Minimum direct gaps across crystals of three elements

Calculations with PW91, run in GPAW, supply the minimum direct gaps of the 9 crystals of three elements in the table. The crystal structures rest on a relaxation with PBE, carried out before the present calculations. Unlike the other columns, the mean atomic mass needs no calculation, since the formula fixes it.

| crystal | minimum direct gap (eV) | mean atomic mass (u) |
|---|---|---|
| ZrHf2O6 (C222) | 4.69 | 60.5 |
| Na4AgCl5 (Immm) | 3.02 | 37.7 |
| LiNbO3 (R-3c) | 2.32 | 29.6 |
| MgCdS2 (P3m1) | 1.88 | 50.2 |
| Al4AsP3 (Cm) | 1.74 | 34.5 |
| RbAgO (I4/mmm) | 1.48 | 69.8 |
| Cs2PtC2 (P-3m1) | 1.29 | 97.0 |
| MgZnTe2 (P3m1) | 1.22 | 86.2 |
| SrMg2Bi2 (P-3m1) | 0.51 | 110.8 |

On the whole, the mean atomic mass falls as the minimum direct gap rises: where the minimum direct gap is larger, the mean atomic mass is mostly lower. ZrHf2O6 and Al4AsP3 run against this trend: ZrHf2O6 has the larger minimum direct gap (4.69 eV against 1.74 eV), yet its mean atomic mass is higher, 60.5 u against 34.5 u. SrMg2Bi2 has the smallest minimum direct gap of the set and ZrHf2O6 the largest, with 0.51 eV and 4.69 eV.